## Crystals of space group P4/nmm: c-axis Drude plasma energy and volume per atom

This table collects calculated c-axis Drude plasma energy and volume per atom for 12 crystals of space group P4/nmm, obtained with PBEsol as implemented in VASP. The column of mean atomic mass derives from the chemical formula rather than from the calculations.

<table>
<tr><th>crystal</th><th>mean atomic mass (u)</th><th>c-axis Drude plasma energy (eV)</th><th>volume per atom (Å³)</th></tr>
<tr><td>TaNi</td><td>119.8</td><td>4.1</td><td>14.1</td></tr>
<tr><td>TiS</td><td>40.0</td><td>2.0</td><td>14.8</td></tr>
<tr><td>AuRh</td><td>149.9</td><td>4.5</td><td>15.3</td></tr>
<tr><td>AgPd</td><td>107.1</td><td>5.7</td><td>15.5</td></tr>
<tr><td>TaPd</td><td>143.7</td><td>3.9</td><td>16.1</td></tr>
<tr><td>TiAu</td><td>122.4</td><td>3.0</td><td>16.4</td></tr>
<tr><td>TaPt</td><td>188.0</td><td>4.0</td><td>16.4</td></tr>
<tr><td>MoSbN</td><td>77.2</td><td>0.5</td><td>16.6</td></tr>
<tr><td>TiCd</td><td>80.1</td><td>3.9</td><td>18.2</td></tr>
<tr><td>ScHfSb</td><td>115.1</td><td>2.0</td><td>22.2</td></tr>
<tr><td>NaZnSb</td><td>70.0</td><td>0.5</td><td>23.8</td></tr>
<tr><td>CaLa</td><td>89.5</td><td>2.6</td><td>37.4</td></tr>
</table>

On the whole, the mean atomic mass follows the c-axis Drude plasma energy, with a higher c-axis Drude plasma energy usually accompanied by a higher mean atomic mass. For AgPd and TaPd, the tendency is reversed. Although AgPd has the higher c-axis Drude plasma energy (5.7 eV against 3.9 eV), its mean atomic mass of 107.1 u is lower than that of TaPd, 143.7 u. Split by whether they contain antimony, the crystals give mean values of c-axis Drude plasma energy of 1.0 eV for the 3 that do and 3.7 eV for those that do not.